This table gives the band gaps for 6 crystals of space group P3m1 that contain hydrogen. The values come from calculations with LDA, done in GPAW. All structures had first been relaxed with r2SCAN. The column with the mean atomic mass is not a computed result. It is derived from the formula.

| crystal | band gap (eV) | mean atomic mass (u) |
|---|---|---|
| KYMgH6 | 1.603 | 17.6 |
| ZnAg2GeH8 | 0.000 | 30.2 |
| SrAlSnH | 0.611 | 58.6 |
| ZnAg2SiH8 | 0.000 | 26.4 |
| ZnAg2SnH8 | 0.000 | 34.0 |
| KMgBiH6 | 2.157 | 30.9 |

If only the 3 crystals that contain zinc are counted, the mean band gap is 0.000 eV. The other crystals give a mean of 1.457 eV. The band gap does not follow the mean atomic mass in any clear way in this table.

A calculated crystal is not necessarily one that can be made. These calculations do not decide this. Some of the crystals here are known only on paper.